**Results for crystals that contain gold: mean nearest-neighbour distance, density and formation energy**

For 12 crystals that contain gold, the table shows mean nearest-neighbour distance, density and formation energy. These are results of PET-OMat-S calculations run in UPET. Unlike the other columns, mean atomic mass follows from the formula alone. A calculated crystal is not necessarily one that can be made, and some of those here exist only on paper.

```
crystal,structure,mean nearest-neighbour distance (Å),mean atomic mass (u),density (g/cm³),formation energy (eV/atom)
Al2AgAuS4,P3m1,2.4057,60.9,5.432,-0.623
SrMnAuAs2,I-4m2,2.7704,97.9,7.314,-0.513
Ga6AgAu,R-3m,2.7160,90.4,7.636,-0.010
Au4N3Cl3,C2,2.1518,93.6,7.830,0.604
AlAuTe2,P-3m1,2.8977,119.8,7.967,-0.113
Au4AsP5,Cm,2.2992,101.8,8.492,-0.143
HfTi3ZnAu,Cm,2.8188,97.4,9.128,-0.272
PrAl2Au2,P4/nmm,2.7269,117.8,9.445,-0.768
InAuBi,half-Heusler,2.9899,173.6,10.507,-0.090
ScAu2,I4/mmm,2.8858,146.3,12.989,-0.836
InAgAu4,P-6m2,2.7816,168.4,14.804,-0.070
AuPt3,Cu3Au type,2.8362,195.6,20.129,0.052
```

No clear pattern links the mean atomic mass to the formation energy among these crystals.